Crystals that contain strontium, formation energy, maximum zone-centre phonon frequency without LO shift and minimum optical phonon frequency

The table lists the formation energy, maximum zone-centre phonon frequency without LO shift and minimum optical phonon frequency of 9 crystals that contain strontium, calculated with PBEsol in GPAW.

```
crystal       structure  formation energy (eV/atom)  max. phonon at Γ, no LO shift (cm⁻¹)  min. optical phonon at Γ (cm⁻¹)
SrCuP          P6_3/mmc                     -0.8532                                276.33                            97.56
SrRh2       cubic Laves                     -0.2132                                226.45                            83.01
SrPd2       cubic Laves                     -0.6136                                223.15                            82.55
SrZnCdAs2          P3m1                     -0.6019                                192.04                            57.35
Sr2AgPtAs2        P-6m2                     -0.8791                                218.12                            57.17
SrCaAsCl           Pmmm                     -1.6261                                229.90                            56.40
Sr2SbH           P4/mmm                     -0.8176                                679.79                            44.90
SrCaAsI            Pmm2                     -1.1557                                241.18                            28.70
SrTi2PbO6          P4mm                     -2.7942                                776.29                            17.10
```

In the table, SrRh2 has the highest formation energy, at -0.2132 eV/atom, and SrTi2PbO6 has the lowest formation energy, at -2.7942 eV/atom. Crystals with a higher minimum optical phonon frequency mostly have a higher formation energy as well. SrCuP and SrZnCdAs2 run against this tendency. SrCuP has the higher minimum optical phonon frequency, 97.56 cm⁻¹ against 57.35 cm⁻¹, but its formation energy, -0.8532 eV/atom, is lower than the -0.6019 eV/atom of SrZnCdAs2.